## Volume per atom and density for crystals of space group Pmm2: calculated values

Here we have 6 crystals of space group Pmm2. Their volume per atom and density were computed with BEEF-vdW, using VASP 6.6.1. The mean atomic mass in the table is not a calculated result: it follows directly from the chemical formula.

| crystal | volume per atom (Å³) | density (g/cm³) | mean atomic mass (u) |
|---|---|---|---|
| InCuSeS | 24.15 | 4.974 | 72.35 |
| AgPtMo2 | 16.05 | 12.803 | 123.71 |
| PtRhMo2 | 15.19 | 13.385 | 122.47 |
| CuPtMo2 | 14.89 | 12.564 | 112.63 |
| NiPtMo2 | 14.54 | 12.723 | 111.42 |
| FeCo2Ni | 11.20 | 8.618 | 58.10 |

As a rule, crystals with a higher mean atomic mass here also have a higher density, though not every pair follows it. The tendency does not hold for InCuSeS compared with FeCo2Ni. Although the mean atomic mass of InCuSeS is higher, at 72.35 u against 58.10 u, its density of 4.974 g/cm³ is lower than the 8.618 g/cm³ of FeCo2Ni. InCuSeS is less dense than FeCo2Ni even though its atoms are heavier. The reason is that they take up more room, 24.15 Å³ per atom against 11.20 Å³. At one end of the density range we find PtRhMo2 with 13.385 g/cm³, and at the other end InCuSeS with 4.974 g/cm³.